Results for sheets that contain arsenic: mean nearest-neighbour distance and band gap

For 11 sheets that contain arsenic we calculated the mean nearest-neighbour distance and band gap with PBE in VASP, and the results are in the table below.

| crystal | mean nearest-neighbour distance (Å) | band gap (eV) |
|---|---|---|
| SbAsI3Cl3 | 2.52 | 2.78 |
| SbAsI3Br3 | 2.66 | 2.56 |
| As4Se3SO2 | 2.23 | 0.74 |
| ScSbAs2Te4Se2 | 2.74 | 0.65 |
| Sb3AsP3I3 | 2.68 | 0.59 |
| Mn2AsPS6 | 2.20 | 0.16 |
| InAsTe2S | 2.78 | 0.00 |
| SbAs3P3I3 | 2.59 | 0.00 |
| VAsCl | 2.45 | 0.00 |
| VAsBr | 2.52 | 0.00 |
| VAsI | 2.59 | 0.00 |

In this table the mean nearest-neighbour distance and the band gap do not seem to be related in any clear way. For SbAsI3Br3 and Sb3AsP3I3 the mean nearest-neighbour distance is nearly the same (2.66 Å vs. 2.68 Å), but the band gap differs noticeably (2.56 eV vs. 0.59 eV). The mean band gap is 1.32 eV for the 5 crystals that contain antimony and 0.15 eV for all other crystals in the table.